Below, minimum optical phonon frequency, maximum zone-centre phonon frequency without LO shift and volume per atom for 7 crystals of space group R3c. All of it was calculated in the unnamed code at the PBEsol level.

```
crystal	min. optical phonon at Γ (cm⁻¹)	max. phonon at Γ, no LO shift (cm⁻¹)	volume per atom (Å³)
Li3BiSe3	45	402	21.830
Li3BiS3	55	435	19.073
LaYO3	122	589	15.403
MnSnO3	113	620	11.685
YScO3	166	640	12.623
CrSbO3	84	683	11.742
Ag3PO4	30	986	13.479
```

As the maximum zone-centre phonon frequency without LO shift goes up, the volume per atom mostly goes down. The trend fails for Ag3PO4 and MnSnO3. Ag3PO4 leads in maximum zone-centre phonon frequency without LO shift, 986 cm⁻¹ to 620 cm⁻¹, and yet its volume per atom of 13.479 Å³ is larger than the 11.685 Å³ of MnSnO3. The largest volume per atom belongs to Li3BiSe3, at 21.830 Å³, and the smallest volume per atom to MnSnO3, at 11.685 Å³.